We computed the effective hole mass, minimum direct gap and effective electron mass of 13 crystals of three elements at the TASK level in GPAW, and the table gathers the values. Before the calculations reported here, each structure was relaxed with PBEsol. The mean atomic mass listed alongside is simply derived from each formula.

```
crystal      structure  hole mass (mₑ)  minimum direct gap (eV)  electron mass (mₑ)  mean atomic mass (u)
ZrCoSb    half-Heusler             1.1                      2.2                 1.8                 90.64
Sc3BiO6             R3             4.9                      4.1                 1.4                 43.98
TiNiGe    half-Heusler             0.7                      1.8                 0.9                 59.73
CdCO3             R-3c             1.5                      5.7                 0.7                 34.48
Na3ClO           Pm-3m             3.2                      4.7                 0.5                 24.08
AlGaO3             R3m             0.9                      4.7                 0.3                 28.94
Al5GaN6           P3m1             0.8                      4.9                 0.3                 24.06
GaAl3N4             Pm             0.7                      5.0                 0.3                 25.84
Sc2AlN3         I4/mmm             0.4                      1.2                 0.3                 26.49
Ca3SbN           Pm-3m             0.3                      1.4                 0.3                 51.20
MgZn2Se3          P3m1             0.4                      3.2                 0.2                 65.33
MgZn2Te3          P3m1             0.3                      2.8                 0.2                 89.64
InAlSb2           P3m1             0.2                      1.3                 0.1                 96.33
```

On the whole, the effective hole mass rises with the effective electron mass. The trend does not hold for TiNiGe and AlGaO3. Although the effective electron mass of TiNiGe is larger (0.9 mₑ versus 0.3 mₑ), its effective hole mass (0.7 mₑ) is smaller than that of AlGaO3 (0.9 mₑ). Looking at the effective electron mass, the largest value belongs to ZrCoSb (1.8 mₑ) and the smallest to InAlSb2 (0.1 mₑ). Of the crystals listed, 5 contain aluminium. Their effective electron mass averages 0.3 mₑ, against 0.8 mₑ for the remaining ones.